Below you will find 7 crystals of space group P-1, together with their mean nearest-neighbour distance and band gap. These numbers were calculated using SIESTA 5.4.2 and LDA.

| crystal | mean nearest-neighbour distance (Å) | band gap (eV) |
|---|---|---|
| Hf2SiGeO8 | 1.851 | 2.679 |
| HfSi2GeO8 | 1.801 | 2.565 |
| Zr2HfTiO8 | 1.995 | 2.487 |
| HfSiGePbO8 | 1.863 | 1.035 |
| MnReS4 | 2.267 | 0.595 |
| MoTe4Br | 2.774 | 0.584 |
| TaNbW2Si8 | 2.617 | 0.000 |

The mean nearest-neighbour distance and the band gap tend to move in opposite directions in this table, although not without exception. Not every pair follows this. The band gap of Hf2SiGeO8 (2.679 eV) is larger than that of HfSi2GeO8 (2.565 eV), even though Hf2SiGeO8 has a larger mean nearest-neighbour distance, 1.851 Å against 1.801 Å. Compare Hf2SiGeO8 with HfSiGePbO8. Their mean nearest-neighbour distance is almost identical, at 1.851 Å and 1.863 Å, yet the band gap is 2.679 eV for Hf2SiGeO8 and 1.035 eV for HfSiGePbO8. The largest mean nearest-neighbour distance in this table is that of MoTe4Br, 2.774 Å, while the smallest is that of HfSi2GeO8, 1.801 Å.